In this section I turn to 6 crystals that contain indium. Their electron mean free path at 300 K, formation energy, mean nearest-neighbour distance and density, as listed below, come from calculations with PBEsol that I carried out in the unnamed code.

```json
[
  {"crystal": "Sr3InO", "structure": "Pm-3m", "electron mean free path at 300 K (nm)": 3.03, "formation energy (eV/atom)": -1.344, "mean nearest-neighbour distance (Å)": 2.785, "density (g/cm³)": 4.802},
  {"crystal": "Ti3In", "structure": "Pm-3n", "electron mean free path at 300 K (nm)": 2.19, "formation energy (eV/atom)": -0.177, "mean nearest-neighbour distance (Å)": 2.667, "density (g/cm³)": 6.173},
  {"crystal": "InCu5", "structure": "P-62m", "electron mean free path at 300 K (nm)": 20.56, "formation energy (eV/atom)": 0.017, "mean nearest-neighbour distance (Å)": 2.571, "density (g/cm³)": 9.321},
  {"crystal": "InAg5", "structure": "P-62m", "electron mean free path at 300 K (nm)": 24.97, "formation energy (eV/atom)": -0.051, "mean nearest-neighbour distance (Å)": 2.895, "density (g/cm³)": 10.448},
  {"crystal": "InPd5", "structure": "P-62m", "electron mean free path at 300 K (nm)": 14.67, "formation energy (eV/atom)": -0.311, "mean nearest-neighbour distance (Å)": 2.763, "density (g/cm³)": 11.725},
  {"crystal": "InAu2", "structure": "I4/mmm", "electron mean free path at 300 K (nm)": 12.45, "formation energy (eV/atom)": -0.157, "mean nearest-neighbour distance (Å)": 2.817, "density (g/cm³)": 15.012}
]
```

No crystal in the table exceeds InAg5 in electron mean free path at 300 K (24.97 nm), and none falls below Ti3In (2.19 nm). By and large, electron mean free path at 300 K and formation energy move in the same direction in this table. A counterexample: Sr3InO (electron mean free path at 300 K 3.03 nm, formation energy -1.344 eV/atom) and Ti3In (electron mean free path at 300 K 2.19 nm, formation energy -0.177 eV/atom). The electron mean free path at 300 K of Sr3InO is longer, yet its formation energy is lower.